This table contains 16 crystals that contain indium. Their elastic constant C11, transverse speed of sound, density and volume per atom were computed in UPET 0.3.1 with PET-OMAD-S.

| crystal | C11 (GPa) | transverse speed of sound (km/s) | density (g/cm³) | volume per atom (Å³) |
|---|---|---|---|---|
| GaInS3 (R32) | 135.3 | 2.438 | 4.671 | 19.96 |
| YAl2In2N5 (I-4m2) | 272.4 | 3.095 | 5.356 | 13.72 |
| AgInTe2 (R-3m) | 81.7 | 1.635 | 7.597 | 26.11 |
| GaInN2 (P3m1) | 240.0 | 3.195 | 6.569 | 13.43 |
| Al2InSb3 (P3m1) | 84.3 | 2.288 | 4.793 | 30.84 |
| ZnIn2Te4 (I-4) | 45.1 | 1.662 | 5.856 | 32.63 |
| Al3In3P2N4 (P3m1) | 167.2 | 3.020 | 4.687 | 16.04 |
| ZnGaInSe4 (I-4) | 56.7 | 2.000 | 5.408 | 24.82 |
| AlIn2N3 (P-3m1) | 349.2 | 3.934 | 7.430 | 11.12 |
| Ga6InSb7 (R3m) | 82.9 | 2.083 | 5.596 | 29.37 |
| In3Os (P4_2/mnm) | 183.8 | 2.421 | 9.977 | 22.25 |
| InAuO2 (P6_3/mmc) | 173.2 | 1.997 | 9.748 | 14.64 |
| In2PdSi2 (P-3m1) | 88.6 | 1.516 | 6.485 | 20.09 |
| Ti3InN (Pm-3m) | 205.8 | 2.703 | 6.333 | 14.29 |
| Ga3InN4 (I4/mmm) | 301.2 | 3.975 | 7.649 | 10.31 |
| LiIn3 (Cu3Au type) | 59.0 | 1.474 | 6.520 | 22.37 |

The elastic constant C11 ranges from 45.1 GPa for ZnIn2Te4 to 349.2 GPa for AlIn2N3. A tendency is seen for the elastic constant C11 to fall as the volume per atom rises: a larger volume per atom mostly goes with a lower elastic constant C11.

One exception is given by Al2InSb3, whose volume per atom (30.84 Å³) is larger than that of ZnGaInSe4 (24.82 Å³) while its elastic constant C11 (84.3 GPa) is higher than that of ZnGaInSe4 (56.7 GPa). A deviation of the same kind is observed for Ga6InSb7 relative to LiIn3. The volume per atom of Ga6InSb7 is larger, at 29.37 Å³ against 22.37 Å³, but a higher elastic constant C11 is obtained for it (82.9 GPa against 59.0 GPa). Although In3Os and LiIn3 have almost equal volumes per atom (22.25 Å³ and 22.37 Å³), their elastic constants C11 are clearly different, at 183.8 GPa and 59.0 GPa.

These calculations do not establish that all of the crystals can be made. Some of them exist only on paper.